Here are 8 crystals that contain tantalum, with their densities of states near the Fermi level as calculated with revPBE using Elk. Structural relaxation was done beforehand, with PBEsol. The mean atomic mass is not a result of the calculations. It follows directly from the chemical formula.

| crystal | DOS within 0.2 eV of the Fermi level (states/eV per atom) | mean atomic mass (u) |
|---|---|---|
| Ta3Hg (Cu3Au type) | 1.17 | 185.9 |
| TaWMoAs3 (P3m1) | 0.51 | 114.3 |
| TaGe (NiAs type) | 0.48 | 126.8 |
| TaWMoP3 (P3m1) | 0.43 | 92.3 |
| Ta2VC3 (Immm) | 0.42 | 74.8 |
| Ta2CN (P4/mmm) | 0.36 | 97.0 |
| Ta2NbC3 (Immm) | 0.31 | 81.8 |
| TaSiC2 (P3m1) | 0.28 | 58.3 |

By and large, the higher the density of states near the Fermi level, the higher the mean atomic mass. Not every pair fits. With a density of states near the Fermi level of 0.51 states/eV per atom, TaWMoAs3 is ahead of TaGe at 0.48 states/eV per atom, but its mean atomic mass of 114.3 u is lower than the 126.8 u of TaGe. Looking at density of states near the Fermi level alone, Ta3Hg leads with 1.17 states/eV per atom, and TaSiC2 trails with 0.28 states/eV per atom. Split the table in two. The 4 crystals that contain carbon average 0.34 states/eV per atom in density of states near the Fermi level, the remainder 0.65 states/eV per atom.